### Results for point defects in crystals that contain germanium: distance to the site's neighbours and density of states near the Fermi level

The distance to the site's neighbours and density of states near the Fermi level of 10 point defects in crystals that contain germanium follow, all computed in CP2K with LDA.

| crystal | crystal structure | defect | mean distance to neighbours (Å) | DOS within 0.4 eV of the Fermi level (states/eV per atom) |
|---|---|---|---|---|
| Si2GeC | P-4m2 | 12.5% Al | 2.07 | 0.141 |
| GeSn3C2 | P6_3mc | 5.56% Ga | 2.13 | 0.140 |
| Si2Ge5C | P3m1 | 5% In | 2.15 | 0.115 |
| Si3Ge3SnC | Pm | 8.33% As | 2.45 | 0.154 |
| Ge3Sn | P3m1 | 11.1% P | 2.48 | 0.163 |
| GeSn | Pmma | 12.5% In | 2.65 | 0.173 |
| Si3GeSnC3 | P3m1 | Sb-doped, cell of 32 atoms | 2.66 | 0.187 |
| Ti2Si3Ge | C222 | 5.56% Ga | 2.68 | 0.386 |
| Ti4Ni4Si3Ge | Pm | 12.5% Sc | 2.71 | 0.567 |
| SiGe5Sn2 | R3m | 25% Bi | 2.75 | 0.218 |

The distance to the site's neighbours ranges from 2.07 Å for Si2GeC with 12.5% Al to 2.75 Å for SiGe5Sn2 with 25% Bi. As a rule, where the distance to the site's neighbours is larger, the density of states near the Fermi level is higher too.

Exceptions exist, among them Si2Ge5C with 5% In and Si2GeC with 12.5% Al. The distance to the site's neighbours of Si2Ge5C with 5% In is larger (2.15 Å versus 2.07 Å), while its density of states near the Fermi level is lower (0.115 states/eV per atom versus 0.141 states/eV per atom). Of the crystals listed, 5 contain carbon. Their mean distance to the site's neighbours is 2.29 Å, that of the others 2.65 Å. The crystals Sb-doped Si3GeSnC3 and Ti2Si3Ge with 5.56% Ga have nearly the same distance to the site's neighbours, 2.66 Å and 2.68 Å, but clearly different densities of states near the Fermi level, 0.187 states/eV per atom and 0.386 states/eV per atom.